Density and mean nearest-neighbour distance computed for crystals of space group Fm-3m

Calculations with PET-OMat-S in UPET give the density and mean nearest-neighbour distance of the 16 crystals of space group Fm-3m shown in the table.

| crystal | density (g/cm³) | mean nearest-neighbour distance (Å) |
|---|---|---|
| K3ScCl6 | 1.91 | 2.8143 |
| ThB12 | 5.48 | 1.8291 |
| La2AlFeSe6 | 5.99 | 2.6173 |
| ZrCrF6 | 2.99 | 2.0399 |
| Na3In | 2.53 | 3.3976 |
| ScTaPb2S6 | 5.87 | 2.6286 |
| Cs2InBiCl6 | 3.51 | 3.0249 |
| FeCo8S8 | 5.51 | 2.1482 |
| Ca6SbAsN2 | 3.44 | 2.6108 |
| Ba2CdWO6 | 7.24 | 2.1975 |
| FeCo3 | 8.60 | 2.4437 |
| Sr2CuWO6 | 6.71 | 2.1327 |
| Cs2SiF6 | 3.65 | 2.0629 |
| Sr2AlBiO6 | 6.43 | 2.1282 |
| Sr2VCrO6 | 5.23 | 2.0814 |
| YF3 | 5.57 | 2.4176 |

Reading down the mean nearest-neighbour distance column, the largest value is that of Na3In, 3.3976 Å, and the smallest value is that of ThB12, 1.8291 Å. Plotting the mean nearest-neighbour distance against the density for these entries gives no recognizable trend.